Here you will find 15 crystals of space group Pm that contain oxygen with their volume per atom, shear modulus, formation energy and density, each value calculated using MACE-MPA-0 as implemented in MACE.

\begin{tabular}{lrrrr}
\hline
crystal & volume per atom (Å³) & shear modulus (GPa) & formation energy (eV/atom) & density (g/cm³) \\
\hline
HfSiGe2O8 & 9.95 & 129.2 & -2.441 & 6.67 \\
MgBe3O4 & 8.29 & 89.9 & -2.744 & 2.89 \\
SiGePb2O8 & 11.66 & 74.7 & -1.498 & 7.63 \\
AlGaIn2O6 & 11.60 & 74.7 & -2.140 & 6.04 \\
CuSiH2O4 & 7.95 & 56.0 & -1.597 & 4.11 \\
Be2AlGa3O8 & 11.37 & 55.7 & -2.441 & 3.99 \\
ZrHfSiGeO8 & 11.37 & 54.6 & -2.853 & 6.06 \\
YGaH2O4 & 10.03 & 49.8 & -2.181 & 4.65 \\
ZnGa2In2CdO8 & 12.74 & 46.8 & -1.727 & 6.28 \\
ZrHfTiNbO8 & 11.33 & 46.0 & -3.220 & 6.58 \\
AlGa2InCu2O8 & 11.25 & 41.2 & -1.669 & 5.66 \\
La2YScO6 & 16.93 & 35.9 & -3.592 & 4.98 \\
MgZn2CuO4 & 12.25 & 32.3 & -1.591 & 4.79 \\
Mg2ZnCdS2O2 & 17.73 & 27.0 & -1.516 & 3.78 \\
Cd2SeSO8 & 13.58 & 23.3 & -1.281 & 4.73 \\
\hline
\end{tabular}

As a rough rule in this set, the larger the volume per atom, the lower the shear modulus, with some pairs breaking the pattern. Compare SiGePb2O8 with AlGa2InCu2O8. The volume per atom is 11.66 Å³ for SiGePb2O8 and 11.25 Å³ for AlGa2InCu2O8, so SiGePb2O8 has the larger volume per atom. Even so, its shear modulus is higher: 74.7 GPa against 41.2 GPa. The shear modulus spans a range from 23.3 GPa for Cd2SeSO8 up to 129.2 GPa for HfSiGe2O8, which mark the lowest and highest values in the set. HfSiGe2O8 and YGaH2O4 have nearly the same volume per atom (9.95 Å³ and 10.03 Å³), but their shear moduli differ clearly: 129.2 GPa against 49.8 GPa.

Keep in mind that such calculations say nothing about whether each of these crystals can actually be made. Some are known only from calculations.